Poisson's ratio, elastic constant C11 and longitudinal speed of sound of crystals of space group R-3

The Poisson's ratio, elastic constant C11 and longitudinal speed of sound given here for 14 crystals of space group R-3 are results of PET-OMat-S calculations run in UPET 0.3.1.

```
crystal    Poisson's ratio  C11 (GPa)  longitudinal speed of sound (km/s)
Li3CoF6              0.310      86.36                                5.05
TaAl10Cu             0.343     130.92                                5.52
Al10CuMo             0.366     144.47                                6.15
LiFePO4              0.369     147.42                                5.81
RbAlC2O6             0.260     173.43                                5.91
Li8TaO6              0.278     175.67                                6.43
MnFeC2O6             0.297     201.58                                6.69
Li2NbBiO6            0.257     212.34                                6.05
Li2TaSbO6            0.217     258.52                                6.62
Li2MoGeO6            0.218     282.79                                7.79
Li2TaAsO6            0.216     293.22                                7.11
HfNiO3               0.299     293.51                                5.65
MgGeO3               0.266     331.63                                7.72
ScGaB2O6             0.272     360.80                                8.54
```

In general, the elastic constant C11 is higher where the longitudinal speed of sound is higher. Compared with HfNiO3, Li8TaO6 goes against the tendency. Its longitudinal speed of sound is higher (6.43 km/s against 5.65 km/s), but its elastic constant C11 is lower (175.67 GPa against 293.51 GPa).

These results do not establish that every crystal listed can be synthesised. Some of the crystals are known only from calculations.